## Calculated distance to the site's neighbours and change in volume per atom of point defects in crystals that contain manganese

For 8 point defects in crystals that contain manganese, the table gives distance to the site's neighbours and change in volume per atom as calculated with PET-OMat-S in UPET.

| crystal | crystal structure | defect | mean distance to neighbours (Å) | change in volume (%) |
|---|---|---|---|---|
| MnGaCo2 | Heusler | Ti-doped, cell of 32 atoms | 2.50 | 1.4 |
| CaMnF4 | I4/mcm | Ba-doped, cell of 24 atoms | 2.66 | 9.6 |
| MnAlFe2 | Heusler | Zn-doped, cell of 32 atoms | 2.52 | 1.2 |
| MnFe5 | P-3m1 | 6.67% Cr | 2.46 | 0.5 |
| MnCo2Ge | Heusler | Fe-doped, cell of 32 atoms | 2.47 | -0.3 |
| Mn3Fe4 | R-3m | 6.25% Co | 2.44 | 0.1 |
| TaMn2 | P6_3/mmc | Mg-doped, cell of 36 atoms | 2.53 | 1.2 |
| MnCoTe | half-Heusler | Zn-doped, cell of 24 atoms | 2.70 | 4.1 |

Crystals with a larger change in volume per atom mostly have a larger distance to the site's neighbours as well, though not without exceptions. Ti-doped MnGaCo2 runs against this: its change in volume per atom is larger than that of Mg-doped TaMn2 (1.4 % against 1.2 %), yet its distance to the site's neighbours, 2.50 Å, is smaller than the 2.53 Å of Mg-doped TaMn2.

A mean distance to the site's neighbours of 2.47 Å belongs to the 3 crystals that contain iron. For the remaining crystals it is 2.57 Å. Of the crystals in the table, Zn-doped MnCoTe has the largest distance to the site's neighbours, 2.70 Å, and Mn3Fe4 with 6.25% Co the smallest distance to the site's neighbours, 2.44 Å.